### Films with (001) faces that contain boron: density of states near the Fermi level and net spin moment per atom

The table lists the density of states near the Fermi level and net spin moment per atom of 6 films with (001) faces that contain boron, calculated with r2SCAN in VASP. The crystal structures had been relaxed beforehand with PBEsol.

```
crystal       crystal structure                    film  DOS within 0.2 eV of the Fermi level (states/eV per atom)  net moment per atom (μB)
MnB(001)                   Pnma                   4.1 Å                                                       0.58                     1.459
Fe4B3(001)                 C2/c                  11.1 Å                                                       0.49                     1.157
FeB(001)                   Pnma                   7.9 Å                                                       0.44                     1.046
Fe3NiB4(001)                  –  8 Å, Ni at the surface                                                       0.39                     0.762
Fe2MoB4(001)               Immm                  12.5 Å                                                       0.36                     0.421
FeB4(001)                  Pnnm                   7.5 Å                                                       0.20                     0.089
```

The net spin moment per atom of MnB(001) is the largest in the table, at 1.459 μB, and that of FeB4(001) the smallest, at 0.089 μB. The order by net spin moment per atom and the order by density of states near the Fermi level are identical.